We computed the lattice parameter a and density of 9 crystals with the wurtzite structure at the PET-MAD-S 1.6+D3(BJ) level in UPET, and the table gathers the values. The mean atomic mass listed alongside is simply derived from each formula.

```
crystal   a (Å)  mean atomic mass (u)  density (g/cm³)
HgSe     4.3451                   140             7.92
AlN      3.0959                    20             3.30
AlAs     3.9888                    51             3.74
MgS      4.0071                    28             2.09
AlP      3.8508                    29             2.37
CdS      4.1476                    72             4.80
BeSe     3.6226                    44             4.31
SiSn     4.2301                    73             4.51
AlSb     4.3410                    74             4.25
```

Broadly, where the mean atomic mass is higher, the lattice parameter a is larger too. Compare BeSe and MgS. BeSe has the higher mean atomic mass, 44 u against 28 u, yet the lattice parameter a of BeSe, at 3.6226 Å, is smaller than the 4.0071 Å of MgS. At the top end of the lattice parameter a values sits HgSe with 4.3451 Å. At the bottom end is AlN with 3.0959 Å.